Results for crystals of space group Pm that contain sulfur: band gaps

Calculations with r2SCAN in GPAW gave the band gaps listed here for 13 crystals of space group Pm that contain sulfur. Before these calculations, the crystal structures were relaxed with r2SCAN+D3(BJ). The mean atomic mass was derived from the formula rather than computed.

| crystal | band gap (eV) | mean atomic mass (u) |
|---|---|---|
| ScTaS6 | 0.000 | 52 |
| MoSeS | 0.828 | 69 |
| SnSeS | 0.945 | 77 |
| TiMoTeSe2S | 0.000 | 77 |
| Ga8Te3Se3S2 | 1.095 | 78 |
| NbWSe2S2 | 0.000 | 83 |
| TaNbW2Se4S4 | 0.000 | 90 |
| ReWSe2S2 | 0.000 | 99 |
| W3MoTe2Se2S4 | 0.787 | 99 |
| ReSeS | 0.000 | 99 |
| Hf2TeSeS2 | 0.216 | 105 |
| W3MoTe4S4 | 0.560 | 107 |
| W2Mo2Te5S3 | 0.734 | 108 |

No clear relation between band gap and mean atomic mass showed up in this table.

These results did not establish that all the crystals can be made, and some of them exist only on paper.